Let's look at 10 crystals of space group R-3m that contain nitrogen. We use CP2K 2026.2 with LDA to calculate their band gaps, and the table sums them up. We take the crystal structures as relaxed beforehand with r2SCAN, and compute everything here on top of them. One column is not a calculated result: the mean atomic mass, which we read off the formula.

\begin{tabular}{lrr}
\hline
crystal & mean atomic mass (u) & band gap (eV) \\
\hline
ZnGeN2 & 41.51 & 0.66 \\
ScAlN2 & 24.99 & 0.63 \\
YSc2InN4 & 43.71 & 0.61 \\
YSc2GaN4 & 38.07 & 0.39 \\
Sc4InN5 & 36.47 & 0.36 \\
Sc5Al3N8 & 26.11 & 0.30 \\
Sc4GaN5 & 31.96 & 0.27 \\
Ca2N & 31.39 & 0.00 \\
Zr2CN & 52.12 & 0.00 \\
YSc4N5 & 33.88 & 0.00 \\
\hline
\end{tabular}

If we plot mean atomic mass against band gap for these crystals, we get no clear pattern.